The table below gives maximum atomic spin moment and density of states near the Fermi level for 6 crystals that contain oxygen, calculated with r2SCAN using the unnamed plane-wave code.

| crystal | structure | max. spin moment of an atom (μB) | DOS within 0.2 eV of the Fermi level (states/eV per atom) |
|---|---|---|---|
| LaFeO3 | R-3c | 3.9 | 0.17 |
| SrRuO3 | Imma | 1.1 | 0.24 |
| ZnCuO2 | P-6m2 | 0.6 | 0.25 |
| Ca2VO4 | I4/mmm | 0.8 | 0.27 |
| Ti2NbPbO6 | P4/mmm | 1.7 | 0.30 |
| TiCr3O6 | R3 | 2.6 | 0.45 |

Of the crystals listed, TiCr3O6 has the highest density of states near the Fermi level (0.45 states/eV per atom) and LaFeO3 the lowest (0.17 states/eV per atom). The maximum atomic spin moment and the density of states near the Fermi level do not follow each other in any clear way here.